For 10 crystals that contain oxygen I calculated the densities of states near the Fermi level with r2SCAN, running the calculations in VASP 6.6.1. The results are in the table that follows. The crystal structures used here had already been relaxed with PBE. The mean atomic mass is not a result of the calculations. It follows from the formula.

| crystal | mean atomic mass (u) | DOS within 0.2 eV of the Fermi level (states/eV per atom) |
|---|---|---|
| BaHf3O6 (P4/mmm) | 76.9 | 0.478 |
| IrWO4 (Cmmm) | 73.3 | 0.249 |
| VRuO4 (Cmmm) | 36.0 | 0.577 |
| Ba2NbFeO6 (P4/mmm) | 51.9 | 0.139 |
| RuBiO3 (R3c) | 71.6 | 0.650 |
| AlGaHg2O4 (P-3m1) | 70.2 | 0.430 |
| SrRuO3 (Imma) | 47.3 | 0.263 |
| TaO2 (rutile) | 71.0 | 0.391 |
| Y2TiAlO6 (P4/mmm) | 34.9 | 0.318 |
| HfWO4 (Cmmm) | 71.1 | 0.765 |

Of all the crystals here, HfWO4 has the highest density of states near the Fermi level (0.765 states/eV per atom), while Ba2NbFeO6 has the lowest (0.139 states/eV per atom). Knowing the density of states near the Fermi level of a crystal in this table tells me little about its mean atomic mass.